### Table of distance to the site's neighbours and change in volume per atom for iron-doped crystals

Listed below are 10 iron-doped crystals together with their distance to the site's neighbours and change in volume per atom. All values were calculated with MACE-MPA-0 using MACE 0.3.16.

| crystal | crystal structure | defect | mean distance to neighbours (Å) | change in volume (%) |
|---|---|---|---|---|
| ScNbSi2O8 | I-4m2 | Fe-doped, cell of 36 atoms | 1.8362 | 2.281 |
| CoCO3 | R-3c | Fe-doped, cell of 40 atoms | 2.1331 | −0.099 |
| ReTeS | F-43m | Fe-doped, cell of 24 atoms | 2.2249 | −0.626 |
| InP | zinc blende | Fe-doped, cell of 32 atoms | 2.3600 | −2.330 |
| LiCo2 | P6_3/mmc | Fe-doped, cell of 36 atoms | 2.3819 | 0.162 |
| Zn2SeS | P3m1 | Fe-doped, +3% biaxial strain in the (0001) plane, cell of 36 atoms | 2.4344 | −0.306 |
| EuAl2GaAs | P3m1 | Fe-doped, cell of 30 atoms | 2.5626 | −1.624 |
| NaMnSb | P4/nmm | Fe-doped, cell of 24 atoms | 2.6957 | −1.387 |
| W2Mo | I4/mmm | Fe-doped, cell of 27 atoms | 2.7228 | −0.595 |
| LuCu5 | F-43m | Fe-doped, cell of 24 atoms | 2.9265 | 0.327 |

For Fe-doped LuCu5, a distance to the site's neighbours of 2.9265 Å is calculated, which is the largest in the table. The smallest distance to the site's neighbours is that of Fe-doped ScNbSi2O8, 1.8362 Å. In this table, distance to the site's neighbours and change in volume per atom do not appear to be related in any clear way. Fe-doped InP and Fe-doped LiCo2 are almost alike in distance to the site's neighbours (2.3600 Å, 2.3819 Å) but clearly apart in change in volume per atom (−2.330 %, 0.162 %).